Below are 12 crystals of three elements with their minimum direct gap and electronic permittivity, all computed with PBEsol using VASP 6.6.1.

| crystal | structure | minimum direct gap (eV) | electronic relative permittivity |
|---|---|---|---|
| Li2Zn3Te4 | P-43m | 1.4 | 7.9 |
| Ag3AsS3 | R3c | 1.4 | 9.7 |
| TiGeO3 | R-3 | 1.5 | 6.2 |
| Hf2GeN4 | I-42d | 1.5 | 7.7 |
| LuAlP2 | P3m1 | 1.7 | 8.4 |
| HfSi5N8 | R-3m | 1.8 | 6.3 |
| GaAgO2 | P6_3/mmc | 1.8 | 6.2 |
| LiTeH | Pmc2_1 | 1.9 | 4.3 |
| Mg4TeSe3 | P-43m | 2.0 | 5.0 |
| AlInO3 | R32 | 2.8 | 4.1 |
| B3BiO6 | C2 | 4.3 | 3.5 |
| Li2SnF6 | P-31m | 5.2 | 2.3 |

Sorting by minimum direct gap roughly reverses the order by electronic permittivity, with lower electronic permittivities mostly among crystals of larger minimum direct gap. An exception: LuAlP2 has a larger minimum direct gap than TiGeO3 (1.7 eV against 1.5 eV), yet its electronic permittivity is higher (8.4 against 6.2).